Listed below are the elastic constant C13, Young's modulus and elastic constant C44 of 17 crystals that contain tin. All values were calculated with MACE-MPA-0+D3(BJ) using MACE.

```
crystal,structure,C13 (GPa),Young's modulus (GPa),C44 (GPa)
SnSiO4,P-3m1,72.25,33.1,1.4
VSnS4,P3m1,13.19,47.5,5.4
TiSnSe2S2,P3m1,6.52,45.7,5.8
GeSn2Se6,P-31m,10.63,37.7,7.2
SnSe2,CdI2 type,8.52,40.1,7.7
SiSn3Se8,P-3m1,9.34,42.1,7.8
TiSn2Se3S3,P3m1,7.30,52.2,9.6
MgSn5O6,P4mm,29.31,51.2,10.9
SnS2,CdI2 type,12.91,64.7,13.4
SnS2,P4_2/nmc,20.90,34.3,13.5
ZnCdSn2O6,R3,87.36,117.6,25.4
Sn2SeS3,R-3m,26.78,70.7,26.3
Mg2TiSnO6,R3,89.81,203.4,72.5
TiSnPb2O6,P4/mmm,109.14,219.7,82.5
Sr2ZrSnO6,P4/m,90.89,216.7,83.6
Zn4SiGeSn2O12,R3,127.88,241.7,88.0
Si4SnC5,R3m,83.66,316.2,102.4
```

Among the crystals listed, the elastic constant C13 is highest for Zn4SiGeSn2O12 at 127.88 GPa and lowest for TiSnSe2S2 at 6.52 GPa. A tendency is seen for the elastic constant C13 to be higher in crystals whose elastic constant C44 is higher. TiSn2Se3S3 does not follow this tendency. Compared with SnSiO4, it has the higher elastic constant C44 (9.6 GPa against 1.4 GPa), but the lower elastic constant C13 (7.30 GPa against 72.25 GPa). The tendency is likewise not followed by SnSe2 when compared with VSnS4. With 7.7 GPa against 5.4 GPa, the elastic constant C44 of SnSe2 is higher, while its elastic constant C13 of 8.52 GPa is lower than the elastic constant C13 of 13.19 GPa found for VSnS4. A mean elastic constant C13 of 86.66 GPa is found for the 7 crystals that contain oxygen, compared with 19.97 GPa for the rest. Whether all of these crystals can be made is not shown by calculations of this kind. Some of them exist only on paper.